## Calculated entropy at 298 K, density and volume per atom: crystals of the CsCl type that contain molybdenum

6 crystals of the CsCl type that contain molybdenum, entropy at 298 K, density and volume per atom. All values calculated with PET-OMAD-S in UPET.

| crystal | entropy at 298 K (J/(K·mol of atoms)) | density (g/cm³) | volume per atom (Å³) |
|---|---|---|---|
| CrMo | 25.93 | 9.2 | 13.29 |
| VMo | 27.00 | 8.7 | 14.00 |
| NbMo | 30.36 | 9.6 | 16.29 |
| WMo | 31.24 | 15.0 | 15.50 |
| TiMo | 32.38 | 7.8 | 15.28 |
| TaMo | 33.81 | 14.1 | 16.31 |

- TaMo has the highest entropy at 298 K in the table (33.81 J/(K·mol of atoms)), CrMo the lowest (25.93 J/(K·mol of atoms)).
- In most cases, the larger the volume per atom, the higher the entropy at 298 K.
- Against the tendency: volume per atom 16.29 Å³ for NbMo and 15.28 Å³ for TiMo, entropy at 298 K 30.36 J/(K·mol of atoms) and 32.38 J/(K·mol of atoms). The entropy at 298 K of NbMo is thus lower despite its larger volume per atom.
- Down one group, with the other element fixed, the entropy at 298 K increases step by step: VMo 27.00 J/(K·mol of atoms), NbMo 30.36 J/(K·mol of atoms), TaMo 33.81 J/(K·mol of atoms).